## Maximum gap near the Fermi level and defect formation energy of point defects in crystals that contain zinc

For 14 point defects in crystals that contain zinc, the maximum gap near the Fermi level and defect formation energy below were calculated with PBE using GPAW.

| crystal | crystal structure | defect | max. gap near the Fermi level (eV) | defect formation energy (eV) |
|---|---|---|---|---|
| ScZnInO4 | Imma | In vacancy, cell of 27 atoms | 2.2 | 7.510 |
| ZnAl2O4 | spinel | O vacancy, cell of 27 atoms | 2.4 | 5.575 |
| Mg2ZnS3 | Immm | Mg vacancy, cell of 29 atoms | 1.7 | 4.759 |
| ZnO | wurtzite | O interstitial, cell of 37 atoms | 0.6 | 4.646 |
| MgZn7O8 | Pm | O vacancy (site 2 of 8), cell of 31 atoms | 1.6 | 4.156 |
| Mg3ZnO4 | Pm-3m | H interstitial, cell of 33 atoms | 1.5 | 3.194 |
| Zn2GeSnO6 | R3 | Ge-on-Zn antisite (site 1 of 2), cell of 40 atoms | 0.7 | 1.871 |
| MgZn2O3 | P3m1 | Mg interstitial, +0.75% biaxial strain in the (0001) plane, cell of 25 atoms | 1.0 | 1.663 |
| Zn2BeTeS2 | Imm2 | Te-on-S antisite (next to 4 Zn), cell of 30 atoms | 1.5 | 1.036 |
| Zn5TeSeS3 | R3m | Te-on-S antisite (site 2 of 3), cell of 30 atoms | 0.4 | 0.845 |
| CdZnS2 | P6_3mc | Cd-on-Zn antisite, cell of 32 atoms | 1.3 | 0.274 |
| Zn3CdO4 | P3m1 | Zn-on-Cd antisite, cell of 32 atoms | 0.3 | -1.016 |
| ZnHgS2 | P3m1 | Zn-on-Hg antisite, cell of 36 atoms | 0.5 | -1.383 |
| MgZn5O6 | P31m | Mg-on-Zn antisite (site 2 of 2), cell of 36 atoms | 1.2 | -2.413 |

The maximum gap near the Fermi level ranges from 0.3 eV for the Zn-on-Cd antisite in Zn3CdO4 to 2.4 eV for the O vacancy in ZnAl2O4. A higher defect formation energy tends to go with a larger maximum gap near the Fermi level. The tendency fails for the O interstitial in ZnO compared with the Te-on-S antisite in Zn2BeTeS2: defect formation energy 4.646 eV against 1.036 eV, yet maximum gap near the Fermi level 0.6 eV against 1.5 eV, so its maximum gap near the Fermi level is smaller despite its higher defect formation energy.